Computed mean nearest-neighbour distance, density and density of states near the Fermi level in crystals that contain palladium

Using VASP with optB86b-vdW, I calculated the mean nearest-neighbour distance, density and density of states near the Fermi level of 8 crystals that contain palladium, as listed below.

```
crystal            mean nearest-neighbour distance (Å)  density (g/cm³)  DOS within 0.2 eV of the Fermi level (states/eV per atom)
TiPd7 (Fm-3m)                                     2.76           11.084                                                      1.115
MnGaPd2 (Heusler)                                 2.66            9.697                                                      0.497
PdPb2 (I4/mcm)                                    2.96           12.288                                                      0.490
PdPtSn2 (P-3m1)                                   2.75           11.022                                                      0.424
LiMgHgPd (F-43m)                                  2.80            8.301                                                      0.352
NiPdGe2 (Pmn2_1)                                  2.43            8.544                                                      0.290
PdPtSiGe (Pmn2_1)                                 2.47           10.540                                                      0.265
AlPd (P2_13)                                      2.56            7.638                                                      0.246
```

- Crystals with a higher density mostly had a higher density of states near the Fermi level as well.
- This did not hold for PdPtSn2 compared with MnGaPd2. With a higher density of 11.022 g/cm³ against 9.697 g/cm³, PdPtSn2 still had a lower density of states near the Fermi level, 0.424 states/eV per atom against 0.497 states/eV per atom.
- With almost equal density, 11.084 g/cm³ for TiPd7 and 11.022 g/cm³ for PdPtSn2, the two still differed clearly in density of states near the Fermi level, 1.115 states/eV per atom against 0.424 states/eV per atom.